The effective electron mass, minimum direct gap and effective hole mass listed here for 13 crystals of space group C2/m are calculated values (PBEsol, VASP).

| crystal | electron mass (mₑ) | minimum direct gap (eV) | hole mass (mₑ) |
|---|---|---|---|
| Mg3Zn2Se5 | 0.26 | 0.531 | 0.40 |
| YAlIn2N4 | 0.14 | 1.403 | 0.45 |
| HfSiGe4N8 | 0.22 | 0.983 | 0.45 |
| Y3Ga2N5 | 0.39 | 1.724 | 0.49 |
| YSc3In2N6 | 0.30 | 0.653 | 0.50 |
| Ba4Cu2P3Cl3 | 0.42 | 0.298 | 0.78 |
| HfSi2GeO8 | 0.40 | 3.243 | 1.47 |
| Hf2Al2O7 | 0.50 | 3.431 | 1.61 |
| LaY5Ta2O14 | 1.86 | 3.583 | 1.95 |
| Tl2CO3 | 0.49 | 2.512 | 2.10 |
| Lu2Sn2O7 | 0.38 | 2.713 | 2.11 |
| Mg2P2O7 | 0.46 | 5.593 | 2.20 |
| BaMg2Hg3O6 | 0.43 | 2.096 | 2.54 |

Sorting by effective electron mass roughly sorts by effective hole mass as well, with larger effective hole masses mostly among crystals of larger effective electron mass. Not every pair fits. Although the effective electron mass of LaY5Ta2O14 is larger than that of BaMg2Hg3O6 (1.86 mₑ, 0.43 mₑ), its effective hole mass, 1.95 mₑ, is smaller than the 2.54 mₑ of BaMg2Hg3O6. Compared with Lu2Sn2O7, Ba4Cu2P3Cl3 too combines a larger effective electron mass (0.42 mₑ against 0.38 mₑ) with a smaller effective hole mass (0.78 mₑ against 2.11 mₑ).